### Calculated density, lattice parameter b and lattice parameter a of crystals of space group P-1 that contain silicon

I run SevenNet-0 calculations in SevenNet 0.13.0 for 9 crystals of space group P-1 that contain silicon, and the table shows the resulting density, lattice parameter b and lattice parameter a.

| crystal | density (g/cm³) | b (Å) | a (Å) |
|---|---|---|---|
| ZrTi2SiO8 | 4.47 | 5.4594 | 4.65 |
| Hf2SiGeO8 | 7.60 | 5.4332 | 4.65 |
| HfSiGePbO8 | 7.65 | 5.5684 | 4.65 |
| Na4SiO4 | 2.56 | 5.6429 | 5.64 |
| Si2GeSnO8 | 5.48 | 5.2562 | 4.47 |
| SiGe2SnO8 | 5.84 | 5.3592 | 4.53 |
| Ba2Si3Ge | 4.41 | 6.7028 | 6.71 |
| PdPt3Si4 | 10.89 | 6.6966 | 6.69 |
| HfSi2GeO8 | 6.33 | 5.2558 | 4.47 |

On the whole, the lattice parameter b rises with the lattice parameter a: where the lattice parameter a is larger, the lattice parameter b tends to be larger too.